Using PBEsol as implemented in the unnamed code, we computed the Poisson's ratio, transverse speed of sound, formation energy and density of states near the Fermi level of 11 crystals of space group P4/mmm that contain rhodium. The table below summarizes these values.

```
crystal   Poisson's ratio  transverse speed of sound (km/s)  formation energy (eV/atom)  DOS within 0.2 eV of the Fermi level (states/eV per atom)
NbRhIr2              0.24                               3.5                     -0.6028                                                       0.42
Al3Rh2Ru             0.26                               3.9                     -0.9700                                                       0.27
Rh2WMo               0.27                               3.5                     -0.1986                                                       0.48
NbAl5Rh4             0.28                               3.6                     -0.9301                                                       0.31
AgRh3                0.29                               3.0                      0.1372                                                       1.01
Al5RhW2              0.31                               3.0                     -0.1119                                                       0.64
Al4Ni3Rh             0.33                               3.3                     -0.7559                                                       0.51
GaRh5P               0.33                               3.0                     -0.4331                                                       0.76
Pt5Rh                0.37                               2.1                     -0.0088                                                       1.75
Ti3Rh2Mo             0.37                               2.6                     -0.6142                                                       0.69
Cu2AgRh              0.39                               2.0                      0.1165                                                       0.61
```

As a rule, though not without exceptions, a higher transverse speed of sound goes along with a lower Poisson's ratio in this set. The trend does not hold for Al4Ni3Rh and AgRh3. Although the transverse speed of sound of Al4Ni3Rh, 3.3 km/s, is higher than that of AgRh3, 3.0 km/s, its Poisson's ratio is higher, at 0.33 against 0.29.